# Table of Debye temperature and volume per atom for crystals of space group P6_3mc

PET-OMAD-S calculations in UPET give the Debye temperature and volume per atom of the 8 crystals of space group P6_3mc listed here.

```
crystal  elastic Debye temperature (K)  volume per atom (Å³)
VGaC2                            489.2                 11.86
TaSiC2                           479.8                 12.22
NbAlC2                           475.0                 13.04
NbAlWC                           464.5                 13.70
NbGaC2                           442.6                 13.34
NbInC2                           343.3                 15.09
TaInC2                           304.0                 15.07
HgCdTe2                          125.9                 34.45
```

Crystals with a larger volume per atom mostly have a lower Debye temperature. Against this tendency, NbAlWC has a larger volume per atom than NbGaC2 (13.70 Å³ against 13.34 Å³) and yet a higher Debye temperature (464.5 K against 442.6 K). At 489.2 K, the Debye temperature of VGaC2 is the highest in the table. At 125.9 K, that of HgCdTe2 is the lowest.